### Crystals of space group P-43m: bulk modulus, density, Young's modulus and mean nearest-neighbour distance

Bulk modulus, density, Young's modulus and mean nearest-neighbour distance of 15 crystals of space group P-43m, from PET-OMat-S calculations in UPET.

| crystal | bulk modulus (GPa) | density (g/cm³) | Young's modulus (GPa) | mean nearest-neighbour distance (Å) |
|---|---|---|---|---|
| NaAg3I4 | 21 | 4.6 | 11.76 | 2.903 |
| MgMn3Te4 | 38 | 4.4 | 31.48 | 2.769 |
| MnInNiAu | 108 | 10.9 | 50.04 | 2.658 |
| MgZn7Si4 | 63 | 4.6 | 54.57 | 2.565 |
| TiSi3Ge4 | 63 | 3.8 | 64.62 | 2.458 |
| Si3As4 | 55 | 4.1 | 96.78 | 2.426 |
| Ga4SbP3 | 64 | 4.5 | 100.89 | 2.445 |
| Li4Zn4As3P | 65 | 4.4 | 118.92 | 2.537 |
| Si3Ge5 | 69 | 4.1 | 122.10 | 2.436 |
| Li4Zn4AsP3 | 57 | 3.9 | 123.68 | 2.505 |
| Ti4PdPt3Ge4 | 151 | 9.1 | 148.95 | 2.584 |
| Zr3TiCo4Sb4 | 133 | 7.8 | 195.27 | 2.607 |
| GaB3P4 | 128 | 3.4 | 233.10 | 2.059 |
| SiSn3C4 | 142 | 6.1 | 243.65 | 2.034 |
| VMn3Fe4Co4Si4 | 209 | 7.4 | 260.42 | 2.422 |

NaAg3I4 has the largest mean nearest-neighbour distance (2.903 Å), and SiSn3C4 has the smallest mean nearest-neighbour distance (2.034 Å). Mostly, a crystal with a larger mean nearest-neighbour distance has a lower Young's modulus. An exception is Zr3TiCo4Sb4: its mean nearest-neighbour distance is larger than that of Si3As4 (2.607 Å against 2.426 Å), yet its Young's modulus is higher (195.27 GPa against 96.78 GPa). The mean nearest-neighbour distance of Si3Ge5 (2.436 Å) is close to that of VMn3Fe4Co4Si4 (2.422 Å), while their Young's modulus differs clearly, 122.10 GPa against 260.42 GPa.